**Table of maximum gap near the Fermi level, change in volume per atom and maximum atomic spin moment for point defects in crystals that contain scandium**

This entry gives maximum gap near the Fermi level, change in volume per atom and maximum atomic spin moment for 11 point defects in crystals that contain scandium. The values come from r2SCAN calculations in VASP.

<table>
<tr><th>crystal</th><th>crystal structure</th><th>defect</th><th>max. gap near the Fermi level (eV)</th><th>change in volume (%)</th><th>max. spin moment of an atom (μB)</th></tr>
<tr><td>Sc2Ti2O7</td><td>C2/m</td><td>16.7% Mg</td><td>3.935</td><td>-0.5</td><td>0.140</td></tr>
<tr><td>Sc3InO6</td><td>Cm</td><td>11.1% Zn</td><td>3.900</td><td>-0.3</td><td>0.202</td></tr>
<tr><td>ScAl2N3</td><td>Cm</td><td>5.56% C</td><td>2.264</td><td>0.9</td><td>0.321</td></tr>
<tr><td>Sc2SiGeO7</td><td>Cm</td><td>7.14% N</td><td>2.329</td><td>1.2</td><td>0.579</td></tr>
<tr><td>ScNbSi2O8</td><td>I-4m2</td><td>Fe-doped, cell of 36 atoms</td><td>1.119</td><td>1.7</td><td>3.198</td></tr>
<tr><td>ScAgS2</td><td>R3m</td><td>Sb-doped, cell of 28 atoms</td><td>0.921</td><td>2.0</td><td>0.198</td></tr>
<tr><td>Y2ScIn3N6</td><td>C2</td><td>16.7% C</td><td>0.647</td><td>2.1</td><td>0.363</td></tr>
<tr><td>ScTaO4</td><td>P2_1</td><td>12.5% N</td><td>1.591</td><td>2.2</td><td>0.532</td></tr>
<tr><td>Sc3AlN4</td><td>R-3m</td><td>Hg-doped, cell of 32 atoms</td><td>0.309</td><td>3.5</td><td>0.122</td></tr>
<tr><td>ScAl2GaO6</td><td>Imm2</td><td>P-doped, cell of 40 atoms</td><td>1.107</td><td>5.0</td><td>0.311</td></tr>
<tr><td>Y2Sc2AlN5</td><td>Cm</td><td>25% Pb</td><td>0.512</td><td>5.8</td><td>0.176</td></tr>
</table>

A larger maximum gap near the Fermi level mostly goes with a smaller change in volume per atom in this table. An example that breaks the trend is ScTaO4 with 12.5% N, whose maximum gap near the Fermi level of 1.591 eV is larger than the 0.921 eV of Sb-doped ScAgS2, but whose change in volume per atom of 2.2 % is larger than the 2.0 % of Sb-doped ScAgS2. P-doped ScAl2GaO6 against Y2ScIn3N6 with 16.7% C is likewise an exception. Maximum gap near the Fermi level: 1.107 eV for P-doped ScAl2GaO6, 0.647 eV for Y2ScIn3N6 with 16.7% C. Change in volume per atom: 5.0 % for P-doped ScAl2GaO6, 2.1 % for Y2ScIn3N6 with 16.7% C. So P-doped ScAl2GaO6 has the larger maximum gap near the Fermi level but the larger change in volume per atom. Fe-doped ScNbSi2O8 and P-doped ScAl2GaO6 have nearly the same maximum gap near the Fermi level, 1.119 eV and 1.107 eV. Their change in volume per atom differs clearly: 1.7 % for Fe-doped ScNbSi2O8, 5.0 % for P-doped ScAl2GaO6.